The table below lists the transverse speed of sound, band gap, Poisson's ratio and elastic constant C44 of 7 crystals that contain oxygen, all calculated with PBEsol in the unnamed code. Whether all of these crystals can be made is not something these calculations show. Some of them exist only on paper.

| crystal | structure | transverse speed of sound (km/s) | band gap (eV) | Poisson's ratio | C44 (GPa) |
|---|---|---|---|---|---|
| GeO2 | Pa-3 | 4.81 | 1.1 | 0.25 | 156 |
| Ba2Ti3PbO9 | P-3m1 | 3.98 | 1.8 | 0.25 | 103 |
| MgZnGe2O6 | R3 | 3.80 | 3.0 | 0.30 | 56 |
| SrHfO3 | cubic perovskite | 3.69 | 3.7 | 0.25 | 81 |
| LaCe2O3 | P-3m1 | 3.15 | 0.0 | 0.27 | 109 |
| Sr2LaRuO6 | R-3 | 2.66 | 0.2 | 0.35 | 37 |
| Zn3CdO4 | P-4m2 | 2.25 | 0.2 | 0.39 | 44 |

As a rough guide, the crystals whose elastic constant C44 is higher are mostly the ones whose Poisson's ratio is lower. Compare LaCe2O3 with SrHfO3: the elastic constant C44 is 109 GPa for LaCe2O3 and 81 GPa for SrHfO3, so LaCe2O3 has the higher elastic constant C44. Even so, its Poisson's ratio of 0.27 is higher than the 0.25 of SrHfO3.